**Table of volume per atom, net spin moment per atom and formation energy for crystals that contain titanium**

This table gives volume per atom, net spin moment per atom and formation energy for 12 crystals that contain titanium. None of these values are measured. They come from PBE calculations carried out in VASP. Unlike the other columns, the mean atomic mass follows from the chemical formula and needs no calculation.

```
crystal             volume per atom (Å³)  net moment per atom (μB)  formation energy (eV/atom)  mean atomic mass (u)
LaTiO3 (P3m1)                       13.5                     0.200                       −2.89                    47
Sc2TiFeO6 (Amm2)                    16.8                     0.400                       −2.79                    29
TiMn2SnO6 (R3)                      11.5                     0.000                       −1.96                    37
TiNiAs (Pnma)                       13.9                     0.000                       −0.77                    60
TiMnGe (Ima2)                       14.3                     0.422                       −0.49                    58
Ti4Cr2Ge5 (Ibam)                    14.9                     0.000                       −0.48                    60
TiMn2P12 (C2/c)                     14.9                     0.027                       −0.42                    35
HfTi4MnNi6 (P-3m1)                  13.7                     0.010                       −0.28                    65
TiCr3N (R-3m)                       11.5                     0.000                       −0.27                    44
TiZn2 (P6_3/mmc)                    15.2                     0.411                       −0.19                    60
TiCo4W (F-43m)                      12.1                     0.269                       −0.11                    78
TiCr6Sn6 (Cmmm)                     17.9                     0.000                        0.17                    82
```

The 3 crystals that contain chromium have a mean net spin moment per atom of 0.000 μB, compared with 0.193 μB for the others. We see no clear trend connecting the volume per atom to the net spin moment per atom here.